The table lists the ionisation energy and band gap of 7 films with (001) faces, calculated with PBE in GPAW 26.7.0. The crystal structures had been relaxed with PBEsol beforehand.

| crystal | crystal structure | film | ionisation energy (eV) | band gap (eV) |
|---|---|---|---|---|
| RbAuTe(001) | Pmma | 7.2 Å | 3.628 | 1.932 |
| Li4NF(001) | I4_1/a | 9.8 Å | 2.436 | 0.950 |
| AlN(001) | rock salt | 10.1 Å | 4.764 | 3.348 |
| PbSe(001) | rock salt | 9.1 Å | 4.243 | 0.738 |
| TeO2(001) | P4_12_12 | 9.3 Å | 4.764 | 2.341 |
| Os3Se4S2(001) | – | 9 Å, S at the surface | 4.915 | 0.272 |
| ZrHfO4(001) | P2_1 | 10.5 Å | 3.782 | 2.209 |

For these crystals, the band gap gives no clear indication of the ionisation energy. In the table, Os3Se4S2(001) has the highest ionisation energy, at 4.915 eV, and Li4NF(001) has the lowest ionisation energy, at 2.436 eV.